**Point defects in crystals that contain nitrogen: calculated change in volume per atom, maximum gap near the Fermi level and distance to the site's neighbours**

For 19 point defects in crystals that contain nitrogen, we calculated the change in volume per atom, maximum gap near the Fermi level and distance to the site's neighbours using r2SCAN as implemented in the unnamed plane-wave code, and the results are collected here.

| crystal | crystal structure | defect | change in volume (%) | max. gap near the Fermi level (eV) | mean distance to neighbours (Å) |
|---|---|---|---|---|---|
| YScInN3 | P3m1 | Ba-doped, cell of 36 atoms | 2.58 | 1.33 | 2.59 |
| Hf3N4 | I-43d | Ca-doped, cell of 28 atoms | 1.01 | 1.62 | 2.43 |
| YSc4N5 | C2/m | 4% C | 0.49 | 0.26 | 2.33 |
| CuCSN | R3m | 6.25% Cd | 3.49 | 1.22 | 2.31 |
| Y3Sc4N7 | C2/m | Zr-doped, cell of 42 atoms | −0.05 | 0.43 | 2.27 |
| ZnGeN2 | Pna2_1 | Au-doped, cell of 32 atoms | 2.03 | 1.00 | 2.24 |
| Ba3ZnN2O | P4/mmm | Se-doped, cell of 28 atoms | 4.66 | 0.63 | 2.22 |
| ThCN | C2/m | Zr-doped, cell of 24 atoms | −3.23 | 1.62 | 2.22 |
| ScAlGa2In2N6 | Cm | O-doped, cell of 36 atoms | 0.60 | 1.52 | 2.15 |
| MgGeN2 | Pna2_1 | In-doped, cell of 32 atoms | 2.74 | 2.81 | 2.11 |
| Sc3Ga2InN6 | Cm | Si-doped, cell of 24 atoms | −1.88 | 1.75 | 2.02 |
| Li2MnN2 | P-3m1 | 12.5% C | 1.53 | 0.55 | 2.02 |
| Ge3N4 | P31c | Nb-doped, cell of 28 atoms | 2.92 | 2.23 | 1.98 |
| SiN2 | Pa-3 | Co-doped, cell of 48 atoms | 0.37 | 2.64 | 1.92 |
| CuBC4N4 | P-43m | Al-doped, cell of 40 atoms | −1.31 | 2.38 | 1.83 |
| Al2GaInN4 | Cm | Si-doped, cell of 32 atoms | 0.26 | 1.79 | 1.80 |
| GaN | wurtzite | 5.56% Si | −0.02 | 2.36 | 1.78 |
| SiC2N4 | Pn-3m | Ge-doped, cell of 56 atoms | −2.95 | 3.03 | 1.62 |
| CN | Pnnm | B-doped, cell of 32 atoms | 1.33 | 3.63 | 1.54 |

Crystals with a larger maximum gap near the Fermi level tend to have a smaller distance to the site's neighbours. Compare Ca-doped Hf3N4 and Li2MnN2 with 12.5% C: the maximum gap near the Fermi level is larger for Ca-doped Hf3N4 (1.62 eV against 0.55 eV), while the distance to the site's neighbours of Ca-doped Hf3N4 is larger (2.43 Å against 2.02 Å).